Results for crystals that contain fluorine: band gaps

We calculated band gaps for 7 crystals that contain fluorine. The method was BLYP and the program was Quantum ESPRESSO. The results are collected in the table below. Before these calculations, each structure had been relaxed with PBE. One column needs no calculation at all. The mean atomic mass comes straight from the chemical formula.

```
crystal	structure	band gap (eV)	mean atomic mass (u)
Na2VF6	P-3m1	0.0	23.43
Na2VF6	C2/m	0.0	23.43
Na2VF6	P-31m	0.0	23.43
Cd2PbF6	I4/mmm	2.6	60.67
NaLiAs2F12	R-3m	4.8	25.48
CsRbClF	P4mm	4.9	68.21
Rb2CaMgF6	Fm-3m	6.9	34.93
```

Sorting the rows by band gap reveals a pattern. Crystals whose band gap is larger tend to have a mean atomic mass that is higher, though not in every case. The tendency does not hold everywhere. Take NaLiAs2F12 and Cd2PbF6. The band gap of NaLiAs2F12 is 4.8 eV and that of Cd2PbF6 is 2.6 eV, so NaLiAs2F12 has the larger band gap. Even so, the mean atomic mass of NaLiAs2F12 is lower than that of Cd2PbF6, 25.48 u compared with 60.67 u. The 3 crystals that contain vanadium have a mean band gap of 0.0 eV. For the rest, the mean is 4.8 eV.